Shown below are 7 films with (110) faces with their work function and surface energy. All values were calculated with PBEsol using GPAW.

```
crystal	crystal structure	film	work function (eV)	surface energy (J/m²)
ScRu(110)	CsCl type	6.7 Å	4.299	2.1
AlPt(110)	P2_13	10.3 Å	4.648	2.1
CuAu(110)	P4/mmm	12.1 Å	5.000	1.4
Ni(110)	fcc	7.3 Å	4.593	2.7
HfCu(110)	CsCl type	6.8 Å	4.119	1.9
WMo(110)	CsCl type	11.1 Å	4.722	3.4
ZnCrFeCo(110)	F-43m	6.1 Å	4.620	2.0
```

Of the crystals in the table, WMo(110) has the highest surface energy at 3.4 J/m², and CuAu(110) has the lowest, at 1.4 J/m². There is no obvious connection here between the surface energy and the work function.